### Calculated density of states near the Fermi level and mean nearest-neighbour distance of crystals of space group I4/mmm

The table lists the density of states near the Fermi level and mean nearest-neighbour distance of 16 crystals of space group I4/mmm, calculated with PBEsol in Quantum ESPRESSO 7.5. Unlike the other columns, the mean atomic mass is not calculated but taken from the formula of each crystal.

| crystal | DOS within 0.2 eV of the Fermi level (states/eV per atom) | mean nearest-neighbour distance (Å) | mean atomic mass (u) |
|---|---|---|---|
| Hf8Cr | 1.513 | 2.8565 | 164.44 |
| Al4Ag | 0.326 | 2.8150 | 43.16 |
| SrAl4 | 0.256 | 2.7766 | 39.11 |
| Pd | 1.505 | 2.6846 | 106.42 |
| NbGa3 | 0.159 | 2.6664 | 75.52 |
| CaPd2Si2 | 0.513 | 2.5617 | 61.82 |
| Ti3Cu4 | 0.523 | 2.5599 | 56.83 |
| KNi2Se2 | 1.074 | 2.5378 | 62.89 |
| CoNi2Si6 | 0.149 | 2.3008 | 38.31 |
| Zr3CN2 | 0.260 | 2.2832 | 52.28 |
| Hf4TaC5 | 0.184 | 2.2596 | 95.50 |
| Zr3Hf2N5 | 0.315 | 2.2497 | 70.07 |
| Hf2TiC3 | 0.139 | 2.2085 | 73.48 |
| V2S5 | 0.648 | 2.1787 | 37.45 |
| Mo4N3 | 0.877 | 2.1073 | 60.83 |
| Ti2WN3 | 0.492 | 2.0927 | 53.60 |

There is no obvious connection here between the mean atomic mass and the density of states near the Fermi level.